## Table of density and mean nearest-neighbour distance for crystals that contain sulfur

The table lists density and mean nearest-neighbour distance for 15 crystals that contain sulfur, calculated at the PET-OMat-S level with UPET 0.3.1.

```
crystal,structure,density (g/cm³),mean nearest-neighbour distance (Å)
Li4Se3S,P3m1,3.3,2.539
AlCuS2,R-3m,3.4,2.216
Al4TeS3,Pm-3m,3.5,2.706
Al2CuAgS4,I-4,3.7,2.318
LiAg2PS4,I-42m,3.7,2.251
BaSrZr2S6,P-6m2,3.9,2.736
ZrSnS4,Cmmm,4.0,2.535
Ba2CeMoS6,P4/mmm,4.4,2.680
Zn3CdSeS3,Cm,4.5,2.403
SnS2,Pa-3,4.6,2.617
Cd4TeS3,Amm2,4.9,2.610
Cd5Se2S3,R3m,4.9,2.600
Ag3SbS3,R3c,5.4,2.445
ZrSO,P4/nmm,5.5,2.386
MgHg4S5,I-4m2,6.3,2.559
```

- MgHg4S5 has the highest density in the table (6.3 g/cm³), and Li4Se3S has the lowest density (3.3 g/cm³).
- Knowing the density of a crystal here says little about its mean nearest-neighbour distance.
- For the 3 crystals that contain aluminium, the mean density comes to 3.5 g/cm³, while the other crystals give 4.6 g/cm³.